The table below lists the maximum atomic spin moment and outward shift of the neighbours of 12 lanthanum vacancies, calculated with PBEsol in VASP.

```
crystal     crystal structure                                                                defect  max. spin moment of an atom (μB)  mean outward shift of neighbours (Å)
KLaC4                      C2                                          La vacancy, cell of 23 atoms                               0.1                                 0.024
LaTeCl                   Pnma                                          La vacancy, cell of 23 atoms                               0.2                                 0.063
La3Al3N2O6                 Cm                    La vacancy (next to 1 N and 3 O), cell of 27 atoms                               0.9                                 0.152
La2Ti2SiO9               C2/m                            La vacancy (7-fold site), cell of 27 atoms                               0.6                                 0.163
LaGaO3                   R-3c                                          La vacancy, cell of 29 atoms                               0.4                                 0.196
LaNbO4                 I4_1/a                                          La vacancy, cell of 23 atoms                               0.4                                 0.199
LaYO3                    P3m1  La vacancy, +2% biaxial strain in the (0001) plane, cell of 29 atoms                               0.3                                 0.314
LaCuO2                   R-3m                                          La vacancy, cell of 31 atoms                               0.2                                 0.320
La2O3                   P-3m1                                          La vacancy, cell of 29 atoms                               0.2                                 0.330
La2SeO2                 P-3m1                                          La vacancy, cell of 29 atoms                               0.1                                 0.354
LaCeO3                   P3m1                                          La vacancy, cell of 29 atoms                               0.5                                 0.358
KLaO2                    R-3m                                          La vacancy, cell of 27 atoms                               0.2                                 0.416
```

For these crystals, knowing the maximum atomic spin moment tells you little about the outward shift of the neighbours. Of all entries, the La vacancy in KLaO2 has the largest outward shift of the neighbours (0.416 Å), while the La vacancy in KLaC4 has the smallest (0.024 Å).